# Table of Fermi velocities for crystals of space group P6/mmm

The values in this table are calculated Fermi velocities for 10 crystals of space group P6/mmm, obtained with LDA as implemented in GPAW. Geometries were taken from a prior relaxation with PBE. No calculation is needed for the mean atomic mass, which follows from the formula.

| crystal | mean Fermi velocity (×10⁵ m/s) | mean atomic mass (u) |
|---|---|---|
| Hg2Bi | 9.0 | 203 |
| In2Bi | 9.1 | 146 |
| Cd2Bi | 8.3 | 145 |
| Ag2Bi | 8.4 | 142 |
| BaSb2 | 5.0 | 127 |
| PtGe2 | 5.7 | 113 |
| Zn2Bi | 11.2 | 113 |
| Zr | 3.2 | 91 |
| BaSi2 | 5.5 | 64 |
| InH2Cl | 9.9 | 38 |

The mean atomic mass and the Fermi velocity show no clear relation in this table. The 5 crystals that contain bismuth have a mean Fermi velocity of 9.2 ×10⁵ m/s, the others one of 5.9 ×10⁵ m/s. At 11.2 ×10⁵ m/s, the Fermi velocity of Zn2Bi is the highest in the table. The lowest is that of Zr, at 3.2 ×10⁵ m/s. Going down the group, the Fermi velocity does not move in one direction: Zn2Bi 11.2 ×10⁵ m/s, Cd2Bi 8.3 ×10⁵ m/s, Hg2Bi 9.0 ×10⁵ m/s.